## Data set on crystals of space group C2/m, with Young's modulus, bulk modulus and density

For 10 crystals of space group C2/m, Young's modulus, bulk modulus and density were calculated with PBE+D3(BJ) in the unnamed code and are given in the table.

| crystal | Young's modulus (GPa) | bulk modulus (GPa) | density (g/cm³) |
|---|---|---|---|
| HfPt3Se8 | 55 | 39.83 | 8.846 |
| Sb2As2Te3S3 | 63 | 37.77 | 5.676 |
| InS | 51 | 36.53 | 5.306 |
| Bi2Sb2Te3S3 | 53 | 33.65 | 6.546 |
| InSe | 46 | 32.54 | 6.215 |
| InTe | 43 | 30.25 | 6.592 |
| LiAsF4 | 34 | 23.57 | 3.327 |
| ZnCdCl4 | 28 | 22.24 | 3.807 |
| MgCdCl4 | 28 | 20.94 | 3.248 |
| MgCdI4 | 24 | 17.62 | 5.158 |

Of the crystals listed, HfPt3Se8 had the highest density, 8.846 g/cm³, and MgCdCl4 the lowest density, 3.248 g/cm³. On the whole, a higher bulk modulus went with a higher density in this table. Sb2As2Te3S3 and InTe did not fit the tendency. Sb2As2Te3S3 had the higher bulk modulus, 37.77 GPa against 30.25 GPa, and still the lower density, 5.676 g/cm³ against 6.592 g/cm³.